### Calculated Poisson's ratio, lattice parameter a and shear modulus of crystals with the fluorite structure

The table below collects the Poisson's ratio, lattice parameter a and shear modulus of 10 crystals with the fluorite structure, all of which were calculated with r2SCAN in VASP 6.6.1.

| crystal | Poisson's ratio | a (Å) | shear modulus (GPa) |
|---|---|---|---|
| HfO2 | 0.30 | 5.0318 | 125.48 |
| ZrO2 | 0.31 | 5.0900 | 115.34 |
| MnAl2 | 0.35 | 5.9548 | 26.49 |
| NiSi2 | 0.34 | 5.3816 | 59.01 |
| CaF2 | 0.29 | 5.4513 | 44.91 |
| HgF2 | 0.41 | 5.5624 | 19.75 |
| NiCu2 | 0.49 | 5.4111 | 3.50 |
| IrSi2 | 0.44 | 5.6794 | 25.83 |
| CaCl2 | 0.35 | 6.7047 | 14.88 |
| LaH2 | 0.26 | 5.6610 | 37.11 |

On the whole, crystals with a higher shear modulus tend to have a smaller lattice parameter a, although the tendency is not without exceptions. The comparison between MnAl2 and NiCu2 does not fit this picture. The shear modulus of MnAl2 is 26.49 GPa, higher than the 3.50 GPa of NiCu2, but the lattice parameter a of MnAl2 is larger, at 5.9548 Å compared with 5.4111 Å.